**Point defects in crystals that contain sulfur: distance to the site's neighbours, maximum gap near the Fermi level and change in volume per atom**

Here I have collected distance to the site's neighbours, maximum gap near the Fermi level and change in volume per atom for 6 point defects in crystals that contain sulfur. All values were calculated with PBEsol, using the unnamed plane-wave code.

| crystal | crystal structure | defect | mean distance to neighbours (Å) | max. gap near the Fermi level (eV) | change in volume (%) |
|---|---|---|---|---|---|
| Cu2S | P4_32_12 | 12.5% P | 2.2659 | 0.54 | 0.0 |
| ZnS | zinc blende | Mn-doped, cell of 32 atoms | 2.3549 | 1.71 | 0.4 |
| Cu2SiS3 | Cc | In-doped, cell of 36 atoms | 2.4518 | 1.05 | 2.3 |
| Cd5HgSe5S | R3 | P-doped, cell of 48 atoms | 2.4766 | 0.34 | -0.6 |
| Zn3Cd2Te2S3 | R3m | Cl-doped, cell of 40 atoms | 2.6597 | 0.27 | 0.0 |
| Sc2S3 | Fddd | Br-doped, cell of 40 atoms | 2.7731 | 0.87 | 0.0 |

In most pairs of crystals, the one with the larger change in volume per atom also has the larger maximum gap near the Fermi level. In-doped Cu2SiS3 and Mn-doped ZnS go against this tendency. In-doped Cu2SiS3 has the larger change in volume per atom (2.3 % against 0.4 %), yet its maximum gap near the Fermi level is smaller (1.05 eV against 1.71 eV).